### Minimum direct gap, shear modulus and elastic constant C44 of crystals of two elements

Below are minimum direct gap, shear modulus and elastic constant C44 for 15 crystals of two elements. They come from calculations with r2SCAN, carried out in the unnamed plane-wave code.

```
crystal	minimum direct gap (eV)	shear modulus (GPa)	C44 (GPa)
GeO2 (I-42d)	4.808	18.9	19.15
MoSn2 (P6_222)	0.489	80.7	77.32
PbTe (rock salt)	1.095	26.2	15.43
SiO2 (P3_221)	6.885	44.0	58.86
SiGe (R-3m)	0.816	62.7	56.63
Mg3As2 (P-3m1)	1.695	26.4	26.90
TlBr (rock salt)	2.509	6.5	2.61
TlI (rock salt)	2.471	6.3	2.59
Si11Sn (R3)	1.134	62.3	49.33
HfO2 (Pa-3)	4.952	112.6	104.65
Ge3N4 (Fd-3m)	2.712	181.9	243.53
GaAs (zinc blende)	0.960	47.7	60.33
ZrO2 (P4_2/mnm)	4.128	98.7	99.34
Mg3Sb2 (P-3m1)	1.778	19.1	15.84
Ge3N4 (I-43d)	2.445	112.0	163.24
```

- Ge3N4 (Fd-3m) has the highest elastic constant C44 here, at 243.53 GPa, and TlI the lowest, at 2.59 GPa.
- On the whole, the shear modulus rises with the elastic constant C44: where the elastic constant C44 is higher, the shear modulus is mostly higher too.
- The tendency does not hold for GeO2 and PbTe. Although GeO2 has the higher elastic constant C44, 19.15 GPa compared with 15.43 GPa, its shear modulus of 18.9 GPa is lower than the 26.2 GPa of PbTe.
- The same kind of departure appears for SiO2 and Si11Sn. Here SiO2 reaches a higher elastic constant C44, 58.86 GPa as opposed to 49.33 GPa, and still its shear modulus is lower, at 44.0 GPa compared with 62.3 GPa for Si11Sn.
- Averaged over the 4 crystals that contain germanium, the elastic constant C44 is 120.64 GPa. For the rest it is 46.65 GPa.